This covers 9 crystals that contain antimony. The estimated Vickers hardness, minimum optical phonon frequency and elastic constant C13 in the table were all obtained from GFN1-xTB calculations in tblite.

<table>
<tr><th>crystal</th><th>structure</th><th>estimated Vickers hardness (GPa)</th><th>min. optical phonon at Γ (cm⁻¹)</th><th>C13 (GPa)</th></tr>
<tr><td>B5SbAs2P2</td><td>I-4m2</td><td>17.77</td><td>97.23</td><td>89.19</td></tr>
<tr><td>Al5SbP4</td><td>I-4</td><td>5.12</td><td>91.46</td><td>53.15</td></tr>
<tr><td>Al4SbAsP2</td><td>I-42m</td><td>4.48</td><td>62.86</td><td>55.67</td></tr>
<tr><td>Ga4SbAsP2</td><td>P-42m</td><td>4.49</td><td>59.04</td><td>48.57</td></tr>
<tr><td>Al2Ga5SbAs6</td><td>R3m</td><td>3.13</td><td>17.34</td><td>34.82</td></tr>
<tr><td>AlGa4SbAs4</td><td>I-4m2</td><td>3.96</td><td>30.93</td><td>45.52</td></tr>
<tr><td>In5SbP4</td><td>I-4</td><td>3.07</td><td>41.72</td><td>54.22</td></tr>
<tr><td>Al4SbAsP2</td><td>R3m</td><td>2.53</td><td>15.22</td><td>39.94</td></tr>
<tr><td>AlGa7Sb2As6</td><td>R3</td><td>4.55</td><td>50.98</td><td>37.77</td></tr>
</table>

Crystals with a higher elastic constant C13 mostly have a higher minimum optical phonon frequency as well, though not in every case. AlGa4SbAs4 and AlGa7Sb2As6 go against it. The elastic constant C13 of AlGa4SbAs4 is higher than that of AlGa7Sb2As6 (45.52 GPa and 37.77 GPa), but the minimum optical phonon frequency of AlGa4SbAs4 is lower: 30.93 cm⁻¹ compared with 50.98 cm⁻¹. For the 6 crystals that contain aluminium, the mean elastic constant C13 is 44.48 GPa. For all the others it is 63.99 GPa.